Below are the maximum atomic spin moments of 6 crystals of space group Pmm2. We calculated them with LDA, using CP2K 2026.2. Structural relaxation was done first, with rev-vdW-DF2, not with the method used for the values here. The mean atomic mass is not a calculated result. It follows directly from the formula.

| crystal | mean atomic mass (u) | max. spin moment of an atom (μB) |
|---|---|---|
| AlFeBi2O6 | 59.68 | 4.06 |
| CrGaS2I2 | 73.27 | 3.18 |
| AlCoBi2O6 | 59.99 | 2.86 |
| AlCoSb2O6 | 42.54 | 2.82 |
| AlCoAs2O6 | 33.18 | 2.80 |
| CrCoS2Br2 | 55.81 | 0.00 |

Crystals with a higher mean atomic mass tend to have a larger maximum atomic spin moment as well. The rule is not strict. CrGaS2I2 and AlFeBi2O6 break the pattern. With 73.27 u against 59.68 u, CrGaS2I2 has the higher mean atomic mass. Its maximum atomic spin moment of 3.18 μB is smaller than the 4.06 μB of AlFeBi2O6. The largest maximum atomic spin moment belongs to AlFeBi2O6, with 4.06 μB. The smallest maximum atomic spin moment belongs to CrCoS2Br2, with 0.00 μB. The series AlCoAs2O6 2.80 μB, AlCoSb2O6 2.82 μB, AlCoBi2O6 2.86 μB changes one element at a time, down a single group. The maximum atomic spin moment grows steadily along it.